**Table of density of states near the Fermi level and volume per atom for crystals that contain copper**

The following 8 crystals that contain copper were calculated with PBE+D3(BJ). The program was GPAW. The table shows their density of states near the Fermi level and volume per atom. The mean atomic mass depends only on the formula. It is therefore not an outcome of the calculations.

| crystal | DOS within 0.2 eV of the Fermi level (states/eV per atom) | volume per atom (Å³) | mean atomic mass (u) |
|---|---|---|---|
| CuHgBr2 (P-4m2) | 0.60 | 25.8 | 106.0 |
| CuS (Pmmn) | 0.56 | 15.3 | 47.8 |
| CuS2 (Pnnm) | 0.43 | 16.0 | 42.6 |
| Al3Cu (Cu3Au type) | 0.35 | 14.5 | 36.1 |
| LuInCu2 (Heusler) | 0.33 | 16.9 | 104.2 |
| LiCu2 (P6/mmm) | 0.29 | 12.1 | 44.7 |
| LiCu2P2 (I4/mmm) | 0.19 | 13.9 | 39.2 |
| AlCuBi2Se5 (P3m1) | 0.08 | 23.8 | 100.4 |

- The volume per atom reaches its maximum for CuHgBr2 and its minimum for LiCu2. The two values are 25.8 Å³ and 12.1 Å³.
- Crystals with a higher mean atomic mass tend to have a larger volume per atom as well. The rule is not strict.
- LiCu2 is an exception. Its mean atomic mass is higher than that of Al3Cu (44.7 u against 36.1 u). Yet its volume per atom, 12.1 Å³, is smaller than that of Al3Cu, 14.5 Å³.
- Take CuHgBr2, with a mean atomic mass of 106.0 u, and LuInCu2, with 104.2 u. The two are close. The volume per atom, at 25.8 Å³ and 16.9 Å³, is not.